For 6 crystals of space group Pa-3, this entry gives Debye temperature and lattice parameter a as obtained from GFN1-xTB calculations in tblite 0.8.0.

```
crystal  elastic Debye temperature (K)   a (Å)
TiS2                            536.69  5.8309
RuO2                            505.33  4.8852
AlAs                            352.20  6.7693
WSe2                            304.65  6.1382
ZrSe2                           288.94  6.5460
GaAs                            286.92  7.0706
```

TiS2 shows the highest Debye temperature in the table (536.69 K), while GaAs shows the lowest (286.92 K). In most cases, a crystal whose lattice parameter a is larger has a lower Debye temperature. TiS2 runs against this tendency: its lattice parameter a of 5.8309 Å is larger than that of RuO2 (4.8852 Å), yet its Debye temperature, 536.69 K, is higher than the 505.33 K of RuO2.